Listed here are 6 crystals of space group Pa-3 that contain tellurium with their density and lattice parameter a. The values were calculated with PET-MAD-S 1.6, using UPET 0.3.1. Unlike the other columns, the mean atomic mass comes from the formula rather than from the calculations.

```json
[
  {"crystal": "NiTe2", "density (g/cm³)": 7.9, "a (Å)": 6.408, "mean atomic mass (u)": 104.63},
  {"crystal": "PtTe2", "density (g/cm³)": 10.0, "a (Å)": 6.682, "mean atomic mass (u)": 150.09},
  {"crystal": "IrTe2", "density (g/cm³)": 10.7, "a (Å)": 6.527, "mean atomic mass (u)": 149.14},
  {"crystal": "RuTe2", "density (g/cm³)": 8.9, "a (Å)": 6.442, "mean atomic mass (u)": 118.76},
  {"crystal": "ReTe2", "density (g/cm³)": 10.6, "a (Å)": 6.510, "mean atomic mass (u)": 147.14},
  {"crystal": "PdTe2", "density (g/cm³)": 7.9, "a (Å)": 6.720, "mean atomic mass (u)": 120.54}
]
```

The lattice parameter a is largest for PdTe2 and smallest for NiTe2, the two values being 6.720 Å and 6.408 Å. On the whole, the lattice parameter a is larger where the mean atomic mass is higher. One exception is IrTe2: its mean atomic mass of 149.14 u is higher than the 120.54 u of PdTe2, but its lattice parameter a, 6.527 Å, is smaller than that of PdTe2, 6.720 Å. For NiTe2 6.408 Å, PdTe2 6.720 Å, PtTe2 6.682 Å, where one element moves down its group, the lattice parameter a shows no consistent trend.